Crystals of three elements: elastic constant C13, bulk modulus and mean nearest-neighbour distance

Calculations with MACE-MPA-0 in MACE supply the elastic constant C13, bulk modulus and mean nearest-neighbour distance of 7 crystals of three elements, which the following table sets side by side.

| crystal | structure | C13 (GPa) | bulk modulus (GPa) | mean nearest-neighbour distance (Å) |
|---|---|---|---|---|
| Na4MgAu | I422 | 10.1 | 16 | 3.10 |
| Sc2CuO4 | I4/mmm | 24.8 | 144 | 2.02 |
| YSc4N5 | R-3m | 75.3 | 181 | 2.29 |
| MgCo4O5 | R3m | 96.3 | 142 | 2.00 |
| NbCo6Mo | P-6m2 | 143.5 | 233 | 2.50 |
| Mn2Co3Pt3 | P-4m2 | 158.8 | 203 | 2.62 |
| TaNb5N6 | P-6m2 | 235.7 | 348 | 2.21 |

Where the bulk modulus is higher, the elastic constant C13 tends to be higher too. The trend does not hold for Sc2CuO4 and MgCo4O5. The bulk modulus of Sc2CuO4 (144 GPa) exceeds that of MgCo4O5 (142 GPa), while the elastic constant C13 of Sc2CuO4 (24.8 GPa) is lower than the 96.3 GPa of MgCo4O5. Between Na4MgAu, at 16 GPa, and TaNb5N6, at 348 GPa, lie the bulk moduli of all the other crystals.